The table lists the volume per atom and formation energy of 10 crystals that contain phosphorus, calculated with PET-OMAD-S in UPET.

```
crystal               volume per atom (Å³)  formation energy (eV/atom)
Y4SbP3 (Pm-3m)                       23.79                      −1.480
Hf3P2S3 (P-62m)                      18.73                      −1.196
Ca3Hg3As2P (P-62m)                   22.75                      −0.655
TaAsP (C2/m)                         16.70                      −0.637
Al4AsP3 (Amm2)                       21.04                      −0.530
Al3InP4 (P3m1)                       21.63                      −0.455
Al4BiP3 (Amm2)                       22.80                      −0.314
ZnPbAsP (I2_12_12_1)                 24.82                       0.047
Al2B4Sb2As3P (Cm)                    17.69                       0.077
SiGe2P4 (P2_1/m)                     22.17                       0.177
```

Within this set, the formation energy does not follow the volume per atom in any recognizable way. Of all entries, SiGe2P4 has the highest formation energy, at 0.177 eV/atom. Y4SbP3 has the lowest, at −1.480 eV/atom.